The table below lists the electronic permittivity, band gap and static permittivity of 6 crystals of space group Cm, calculated with r2SCAN in the unnamed plane-wave code.

```
crystal      electronic relative permittivity  band gap (eV)  static relative permittivity
Sc2AlIn3N6                              6.223           1.59                          11.4
Al3GaAsP3                               8.066           1.85                          10.2
Zn2AlAgSeS3                             5.637           2.22                           8.5
YAlGa4N6                                5.458           2.60                          10.9
NbAl2SbO8                               3.663           3.76                          11.7
TaNbGa2O8                               4.084           4.16                          14.2
```

Crystals with a larger band gap generally had a lower electronic permittivity. Al3GaAsP3 and Sc2AlIn3N6 went against this trend. Al3GaAsP3 had the larger band gap of the two (1.85 eV against 1.59 eV), yet its electronic permittivity was higher: 8.066 against 6.223. The largest band gap in the table belonged to TaNbGa2O8, at 4.16 eV, and the smallest to Sc2AlIn3N6, at 1.59 eV.